**Table of films that contain germanium with surface energy, maximum atomic spin moment, density of states near the Fermi level and work function**

What follows is a table of 8 films that contain germanium. The surface energy, maximum atomic spin moment, density of states near the Fermi level and work function in it were calculated at the PBEsol level with GPAW 26.7.0.

```
crystal,crystal structure,film,surface energy (J/m²),max. spin moment of an atom (μB),DOS within 0.2 eV of the Fermi level (states/eV per atom),work function (eV)
CeNi2Ge2(100),I4/mmm,4.1 Å,1.5,0.530,1.89,4.130
CeCu2Ge2(100),I4/mmm,6.2 Å,1.6,0.860,1.94,4.014
Co2Ge(010),Pnma,5.7 Å,2.1,1.300,1.24,4.809
TiVNiGe(100),Pmn2_1,6.3 Å,2.0,1.508,1.12,4.471
FeGe(10-10),P6/mmm,11.3 Å,1.7,1.676,0.90,4.607
SrFePdGe2(100),I-4m2,6.4 Å,1.2,1.981,0.58,3.755
Fe3Ge2(11-20),P-6m2,7.9 Å,1.8,2.119,0.95,4.795
MnPdGe(10-10),P-62m,10.2 Å,1.6,3.464,0.47,4.567
```

The highest density of states near the Fermi level in the table belongs to CeCu2Ge2(100) (1.94 states/eV per atom). The lowest belongs to MnPdGe(10-10) (0.47 states/eV per atom). Looking down the columns, crystals with a higher density of states near the Fermi level usually show a smaller maximum atomic spin moment. For CeCu2Ge2(100) and CeNi2Ge2(100), the density of states near the Fermi level is 1.94 states/eV per atom and 1.89 states/eV per atom, and the maximum atomic spin moment is 0.860 μB and 0.530 μB. Here the crystal with the higher density of states near the Fermi level has the larger maximum atomic spin moment, against the tendency.